**Density and volume per atom of elemental crystals from calculation**

Here I collect 19 elemental crystals and give their density and volume per atom, each calculated with RPBE using VASP.

```
crystal,density (g/cm³),volume per atom (Å³)
Na (hcp),1.0,39.77
Ag (diamond),5.5,32.52
Ge (Cmmm),6.1,19.92
Cr (bcc),7.3,11.78
Zr (fcc),6.4,23.82
Li (fcc),0.6,20.90
Se (Pm-3m),5.6,23.42
V (Pm-3n),6.0,14.06
Zr (P6/mmm),6.4,23.67
As (fcc),6.3,19.74
Au (P6_3/mmc),17.7,18.49
Sb (P6_3/mmc),7.2,27.95
Sn (I4_1/amd),6.7,29.28
Pt (diamond),13.1,24.68
K (Pm-3m),0.8,86.30
As (hcp),6.3,19.64
Be (fcc),1.8,8.10
V (hcp),5.9,14.23
Ni (hcp),8.7,11.23
```

Of all the crystals here, K has the largest volume per atom (86.30 Å³), while Be has the smallest (8.10 Å³). If I sort the crystals by volume per atom, the densities show no clear pattern along the list. The density follows from two numbers: the mean atomic mass in u and the volume per atom in Å³. Their ratio, times 1.6605, is the density in g/cm³.